**Results for crystals that contain sulfur: net spin moments per atom**

I computed the net spin moments per atom of 10 crystals that contain sulfur at the r2SCAN level with VASP, and the table below summarizes the values. The structures used here are those obtained from an earlier relaxation with PBE+D3(BJ). The mean atomic mass in the table is not a result of the calculations but follows directly from the chemical formula. Calculations of this kind cannot tell whether every crystal listed here can be synthesised, and some are known only as computed structures.

| crystal | net moment per atom (μB) | mean atomic mass (u) |
|---|---|---|
| VSn3S8 (P2/m) | 0.084 | 55.30 |
| VSnSeS3 (P2_1/m) | 0.178 | 57.47 |
| VSnSeS3 (P3m1) | 0.176 | 57.47 |
| Ti2ReWS8 (P-6m2) | 0.069 | 60.19 |
| ZrVSe2S2 (P3m1) | 0.174 | 60.70 |
| ZrV2Se5S (P3m1) | 0.238 | 68.89 |
| PtReMo2S8 (P3m1) | 0.051 | 69.14 |
| ReMo3Se4S4 (P-6m2) | 0.067 | 76.52 |
| VReTeS3 (P3m1) | 0.243 | 76.82 |
| ReSeS (Imm2) | 0.134 | 99.08 |

In this set, the net spin moment per atom is largest for VReTeS3 and smallest for PtReMo2S8. The mean atomic masses show no clear dependence on the net spin moments per atom in this table. I find a mean net spin moment per atom of 0.182 μB for the 6 crystals that contain vanadium, and 0.080 μB for the rest.